## Phosphorus vacancies: calculated defect formation energy and maximum gap near the Fermi level

Collected here are the defect formation energy and maximum gap near the Fermi level of 10 phosphorus vacancies. None of the values is taken from experiment, since each was obtained in an r2SCAN calculation with the unnamed plane-wave code.

```
crystal	crystal structure	defect	defect formation energy (eV)	max. gap near the Fermi level (eV)
Al6GaP7	Cm	P vacancy (site 6 of 7), cell of 41 atoms	4.5	1.306
AlGa2In2P5	Cm	P vacancy (next to 2 Ga and 2 In), cell of 29 atoms	3.1	1.200
Al4AsP3	Amm2	P vacancy (site 1 of 2), cell of 31 atoms	4.6	0.893
CuP2	P2_1/c	P vacancy (5-fold site), cell of 23 atoms	2.3	0.658
BeSnAsP	Cc	P vacancy, cell of 31 atoms	2.2	0.532
Al5Ga2InAs2P6	P1	P vacancy (site 3 of 6), cell of 31 atoms	4.4	0.408
Cu2WP2Cl2	–	P vacancy, sheet, cell of 27 atoms	1.6	0.382
ZnSnAsP	Cc	P vacancy, cell of 31 atoms	1.9	0.349
MoPBr	–	P vacancy, sheet, cell of 35 atoms	2.0	0.275
In4PN3	P-43m	P vacancy, cell of 31 atoms	1.3	0.239
```

On the whole, the maximum gap near the Fermi level is larger where the defect formation energy is higher, even if not every pair of crystals follows this pattern. An exception to the trend appears when the P vacancy in Al5Ga2InAs2P6 is compared with the P vacancy in CuP2. The defect formation energy of the P vacancy in Al5Ga2InAs2P6, 4.4 eV, is higher than that of the P vacancy in CuP2, 2.3 eV, and still its maximum gap near the Fermi level is smaller, 0.408 eV against 0.658 eV. The defect formation energy of the P vacancy in Al4AsP3, 4.6 eV, is the highest in the set, whereas that of the P vacancy in In4PN3, 1.3 eV, is the lowest. If only the 4 crystals that contain aluminium are considered, the average defect formation energy is 4.2 eV, whereas the other crystals give an average of 1.9 eV.

Each defect is taken as neutral, and its energy is counted for atoms exchanged with the pure elements.